The table lists the band gaps of 19 crystals of three elements, calculated with HSE06@PBE in GPAW. All structures had already been relaxed with PBEsol. The calculations here used those structures. Unlike the other columns, the mean atomic mass needs no calculation. The formula gives it.

```json
[
  {"crystal": "Ca3SbCl3", "structure": "Pm-3m", "mean atomic mass (u)": 50, "band gap (eV)": 2.757},
  {"crystal": "B2SbAs", "structure": "R3m", "mean atomic mass (u)": 55, "band gap (eV)": 1.237},
  {"crystal": "Cs2PtI4", "structure": "P4/mmm", "mean atomic mass (u)": 138, "band gap (eV)": 2.352},
  {"crystal": "HfCdO3", "structure": "R32", "mean atomic mass (u)": 68, "band gap (eV)": 3.961},
  {"crystal": "Ag2BrCl", "structure": "Amm2", "mean atomic mass (u)": 83, "band gap (eV)": 1.571},
  {"crystal": "HfGeO4", "structure": "C2/m", "mean atomic mass (u)": 53, "band gap (eV)": 5.306},
  {"crystal": "GaB3P4", "structure": "Amm2", "mean atomic mass (u)": 28, "band gap (eV)": 0.937},
  {"crystal": "Ga4As3P", "structure": "Pm", "mean atomic mass (u)": 67, "band gap (eV)": 1.500},
  {"crystal": "AlBP2", "structure": "Pmn2_1", "mean atomic mass (u)": 25, "band gap (eV)": 1.164},
  {"crystal": "LiAlO2", "structure": "P4_12_12", "mean atomic mass (u)": 16, "band gap (eV)": 6.441},
  {"crystal": "K2Sn2O3", "structure": "I2_13", "mean atomic mass (u)": 52, "band gap (eV)": 1.771},
  {"crystal": "In3IBr2", "structure": "P-6m2", "mean atomic mass (u)": 105, "band gap (eV)": 1.241},
  {"crystal": "KTlCl2", "structure": "P-3m1", "mean atomic mass (u)": 79, "band gap (eV)": 4.581},
  {"crystal": "ZrHf5N8", "structure": "I-4", "mean atomic mass (u)": 78, "band gap (eV)": 2.899},
  {"crystal": "GaInP2", "structure": "Aem2", "mean atomic mass (u)": 62, "band gap (eV)": 1.926},
  {"crystal": "Hg4SiS6", "structure": "Cc", "mean atomic mass (u)": 93, "band gap (eV)": 1.272},
  {"crystal": "Nb2PbO6", "structure": "P-31m", "mean atomic mass (u)": 54, "band gap (eV)": 3.508},
  {"crystal": "Sn2TeO5", "structure": "C2/c", "mean atomic mass (u)": 56, "band gap (eV)": 1.985},
  {"crystal": "Zn3CdSe4", "structure": "Cm", "mean atomic mass (u)": 78, "band gap (eV)": 1.986}
]
```

Look at the mean atomic mass and band gap columns side by side. No clear trend appears in this set. Take B2SbAs and Nb2PbO6. By mean atomic mass they are almost twins, at 55 u and 54 u. By band gap they differ clearly, at 1.237 eV and 3.508 eV.

Compare two groups. Group one: the 6 crystals that contain oxygen, with a mean band gap of 3.829 eV. Group two: the rest, with 1.956 eV. In this set, LiAlO2 has the largest band gap: 6.441 eV. GaB3P4 lies at the other end, with 0.937 eV.